Calculated with r2SCAN in the unnamed code, the density of states at the Fermi level, work function, surface energy and mean nearest-neighbour distance of 6 films with (010) faces are summarized in the following table.

```
crystal        crystal structure    film  DOS at the Fermi level (states/eV per atom)  work function (eV)  surface energy (J/m²)  mean nearest-neighbour distance (Å)
Nb2VWO8(010)                Cmm2   3.4 Å                                         0.20               4.802                   1.10                                 1.94
TiSi2(010)                  Immm   8.5 Å                                         0.30               4.384                   1.86                                 2.59
Cu5Pt(010)                  C2/m  11.8 Å                                         0.32               4.492                   1.69                                 2.53
ZrTi2N3(010)                Immm   8.8 Å                                         0.43               2.451                   1.50                                 2.09
NiPtSiGe(010)             Pmc2_1  17.9 Å                                         0.44               4.688                   1.95                                 2.35
NiPtSi2(010)              Pmc2_1  11.7 Å                                         0.55               4.711                   2.20                                 2.31
```

At 0.55 states/eV per atom, the density of states at the Fermi level of NiPtSi2(010) is the highest in the table. That of Nb2VWO8(010), 0.20 states/eV per atom, is the lowest. A higher surface energy is, for most entries, accompanied by a higher density of states at the Fermi level.

Exceptions do occur. TiSi2(010) has a higher surface energy than ZrTi2N3(010) (1.86 J/m² against 1.50 J/m²), yet its density of states at the Fermi level is lower (0.30 states/eV per atom against 0.43 states/eV per atom). For the 3 entries that contain platinum, the mean density of states at the Fermi level is 0.44 states/eV per atom, against 0.31 states/eV per atom for the others.